**Results for crystals of space group Pmm2 that contain antimony: lattice parameters a**

The table below lists the lattice parameters a of 13 crystals of space group Pmm2 that contain antimony, calculated with PET-MAD-S 1.6+D3(BJ) in UPET 0.3.1. The mean atomic mass follows from the chemical formula, so it does not depend on the calculations.

```
crystal         a (Å)  mean atomic mass (u)
AlGaIn2Sb4      4.455                   102
In6Sb2As3P      4.361                    99
AlGa3Sb4        4.328                    90
In4SbAsP2       4.282                    90
GaInSbP         4.157                    84
Ga3In3Sb2As2P2  4.173                    84
AlIn3SbAsP2     4.200                    79
Ga6Sb2As3P      4.067                    76
Al2In2SbAsP2    4.159                    68
Al3InSbAsP2     4.067                    57
Al6Sb2As3P      4.080                    55
B4Sb3N          3.510                    53
Al4SbAsP2       3.993                    46
```

The lattice parameter a and the mean atomic mass tend to rise together: where the lattice parameter a is larger, the mean atomic mass is mostly higher too. AlIn3SbAsP2 and GaInSbP run against this tendency. AlIn3SbAsP2 has the larger lattice parameter a of the two (4.200 Å and 4.157 Å), while its mean atomic mass is lower (79 u and 84 u). When one element is exchanged for the next member further down its group, as in Al6Sb2As3P 4.080 Å, Ga6Sb2As3P 4.067 Å, In6Sb2As3P 4.361 Å, the lattice parameter a changes direction along the way. With 4.455 Å, the lattice parameter a of AlGaIn2Sb4 is the largest in the table. That of B4Sb3N, 3.510 Å, is the smallest.